# Maximum shift of a host atom and defect formation energy for niobium vacancies

I calculated the maximum shift of a host atom and defect formation energy of 19 niobium vacancies with MACE-MPA-0, using MACE, and put the results in the table below.

| crystal | crystal structure | defect | max. shift of a host atom (Å) | defect formation energy (eV) |
|---|---|---|---|---|
| Nb3S4 | P6_3/m | Nb vacancy, cell of 27 atoms | 0.13 | -0.33 |
| Nb5Se4 | I4/m | Nb vacancy (12-fold site), cell of 26 atoms | 0.06 | 0.82 |
| Ta2NbN3 | Amm2 | Nb vacancy, cell of 29 atoms | 0.09 | 2.10 |
| NbV2N3 | P-6m2 | Nb vacancy, cell of 23 atoms | 0.08 | 2.18 |
| TiNbO4 | I-4m2 | Nb vacancy, cell of 29 atoms | 0.24 | 2.25 |
| TaNbAsP | Imm2 | Nb vacancy, cell of 35 atoms | 0.11 | 2.56 |
| NbAl3 | I4/mmm | Nb vacancy, cell of 35 atoms | 0.15 | 2.71 |
| Nb5Ge3B | P6_3/mcm | Nb vacancy (17-fold site), cell of 35 atoms | 0.35 | 2.75 |
| NbMn2Al | Heusler | Nb vacancy, cell of 31 atoms | 0.09 | 3.23 |
| TaNbMo2 | I4/mmm | Nb vacancy, −3% biaxial strain in the (001) plane, cell of 31 atoms | 0.09 | 3.37 |
| Nb2InC | P6_3/mmc | Nb vacancy, cell of 31 atoms | 0.08 | 3.38 |
| NbCr2 | cubic Laves | Nb vacancy, cell of 23 atoms | 0.03 | 3.94 |
| TaNbC2 | P4/mmm | Nb vacancy, cell of 31 atoms | 0.05 | 4.04 |
| Ta2Nb4C3 | Cm | Nb vacancy (site 4 of 4), cell of 26 atoms | 0.07 | 4.33 |
| TaNb2C3 | P2/m | Nb vacancy (site 3 of 3), cell of 23 atoms | 0.06 | 4.58 |
| TaNb3C4 | P-6m2 | Nb vacancy (site 1 of 2), cell of 31 atoms | 0.14 | 4.67 |
| TiTa2NbC4 | R3m | Nb vacancy, cell of 31 atoms | 0.06 | 5.24 |
| Ba2NbGaO6 | P4/mmm | Nb vacancy, cell of 39 atoms | 0.50 | 13.53 |
| NaNbO3 | R-3 | Nb vacancy, cell of 39 atoms | 1.12 | 14.04 |

I can't see any clear relation between the maximum shift of a host atom and the defect formation energy in this table. I get the largest maximum shift of a host atom for the Nb vacancy in NaNbO3, 1.12 Å, and the smallest maximum shift of a host atom for the Nb vacancy in NbCr2, 0.03 Å.